Using GPAW 26.7.0, the density of states near the Fermi level and Fermi velocity of the 12 crystals that contain titanium collected in this table were computed with PBE. All crystal structures were relaxed beforehand with PBEsol. As for the mean atomic mass, it is fixed by the formula and does not depend on the calculations.

| crystal | DOS within 0.2 eV of the Fermi level (states/eV per atom) | mean atomic mass (u) | mean Fermi velocity (×10⁵ m/s) |
|---|---|---|---|
| TiNbCN (P4/mmm) | 0.38 | 41.70 | 7.23 |
| HfTiN2 (R3m) | 0.38 | 63.59 | 4.81 |
| TiSi2 (I4/mmm) | 0.76 | 34.68 | 4.37 |
| TiAl (P4/mmm) | 0.89 | 37.42 | 3.76 |
| TiZn3 (Cu3Au type) | 0.77 | 61.00 | 3.60 |
| Ti2AlPt (I4/mmm) | 1.19 | 79.45 | 3.38 |
| TiSnN2 (R-3m) | 0.17 | 48.65 | 2.85 |
| TiVSi2 (R-3m) | 0.67 | 38.74 | 2.78 |
| TiTaN2 (P3m1) | 0.71 | 64.21 | 2.77 |
| TiWN2 (P-6m2) | 0.22 | 64.93 | 2.39 |
| TiCo2Ag (P4/mmm) | 0.62 | 68.40 | 2.38 |
| Ti2AlRu (Heusler) | 0.93 | 55.95 | 2.33 |

The lowest density of states near the Fermi level is found for TiSnN2 (0.17 states/eV per atom), the highest density of states near the Fermi level for Ti2AlPt (1.19 states/eV per atom). Within this set, the Fermi velocity does not follow the density of states near the Fermi level in any obvious way. A mean density of states near the Fermi level of 1.00 states/eV per atom is found for the 3 entries that contain aluminium, while the remaining entries give 0.52 states/eV per atom.